**Values of distance to the site's neighbours and change in volume per atom for point defects in crystals that contain nitrogen**

Calculations with PET-OMAD-S in UPET 0.3.1 gave distance to the site's neighbours and change in volume per atom for 17 point defects in crystals that contain nitrogen. The table collects the results.

```
crystal    crystal structure                                                              defect  mean distance to neighbours (Å)  change in volume (%)
In4SbAs2N               Pmm2                                                               25% C                           2.1908                -6.681
Sc3InN4                 C2/m                                          Al-doped, cell of 48 atoms                           2.1621                -1.468
ZrTi2N3                P-3m1                                          Nb-doped, cell of 24 atoms                           2.2205                -1.079
MoN                   P6_3mc                                          Ti-doped, cell of 32 atoms                           2.1423                -0.124
TiRuMo2N2               Imm2                                                               10% W                           2.0832                 0.078
HfTi4N5                 R-3m                                          Zr-doped, cell of 40 atoms                           2.2284                 0.132
ZrHf2C2N                P3m1                  12.5% Sn, +2.4% biaxial strain in the (0001) plane                           2.3783                 0.262
Ti5C2N3                 C2/m                                                             4.76% B                           2.1512                 0.517
YNbN2               P6_3/mmc                                          Zr-doped, cell of 32 atoms                           2.2783                 0.942
Sc3AlN4                 R-3m                                                            8.33% Cd                           2.3241                 1.130
Zr2AlN              P6_3/mmc                                           B-doped, cell of 32 atoms                           2.2966                 1.537
TaW2N3                   R32  Bi-doped, +2% biaxial strain in the (0001) plane, cell of 24 atoms                           2.4283                 2.851
TaNbN2                  Pmm2                                           P-doped, cell of 32 atoms                           2.3496                 3.207
ZrN                rock salt                                                             6.25% P                           2.4406                 3.393
HfN                rock salt                                                              25% Sn                           2.2897                 5.596
YScAlN3                 P3m1                                                            16.7% Se                           2.7340                10.796
Zr2HfTiN4               P2/m                                                               25% S                           2.4850                12.848
```

Where the change in volume per atom is larger, the distance to the site's neighbours is usually larger too. One exception is TiRuMo2N2 with 10% W. Its change in volume per atom of 0.078 % exceeds the -6.681 % of In4SbAs2N with 25% C. Its distance to the site's neighbours, 2.0832 Å, is nevertheless smaller than the 2.1908 Å of In4SbAs2N with 25% C. The distance to the site's neighbours is largest for YScAlN3 with 16.7% Se (2.7340 Å). It is smallest for TiRuMo2N2 with 10% W (2.0832 Å).